For 9 crystals that contain lithium, the table gives the volume per atom, maximum zone-centre phonon frequency without LO shift and formation energy as calculated with PET-OMat-S in UPET 0.3.1. The mean atomic mass is not computed but derived from the chemical formula.

```
crystal       structure  volume per atom (Å³)  max. phonon at Γ, no LO shift (cm⁻¹)  formation energy (eV/atom)  mean atomic mass (u)
NaLiMg2Pd2H6      P-3m1                 12.09                               1874.20                       -0.21                  24.8
LiTaN2             R-3m                 12.66                                739.58                       -0.94                  54.0
Li4BrN            P-43m                 20.73                                735.46                       -0.59                  20.3
Li6SbN            P-6m2                 14.63                                568.98                       -0.31                  22.2
Li3PS4            I-42m                 19.81                                517.82                       -0.95                  22.5
LiRuP             P-62m                 12.75                                495.57                       -0.62                  46.3
LiLu2ZnIn2        P-6m2                 22.14                                386.31                       -0.34                 108.6
Li3Cd             Fm-3m                 18.25                                346.25                       -0.19                  33.3
CaLiSn            P-6m2                 25.30                                334.09                       -0.56                  55.2
```

The maximum zone-centre phonon frequency without LO shift ranges from 334.09 cm⁻¹ for CaLiSn to 1874.20 cm⁻¹ for NaLiMg2Pd2H6. A higher maximum zone-centre phonon frequency without LO shift mostly goes with a smaller volume per atom. Against this tendency, Li4BrN has a higher maximum zone-centre phonon frequency without LO shift than LiRuP (735.46 cm⁻¹ and 495.57 cm⁻¹) and still a larger volume per atom (20.73 Å³ and 12.75 Å³). The maximum zone-centre phonon frequency without LO shift of LiTaN2 (739.58 cm⁻¹) is close to that of Li4BrN (735.46 cm⁻¹), whereas their volume per atom differs clearly, at 12.66 Å³ and 20.73 Å³.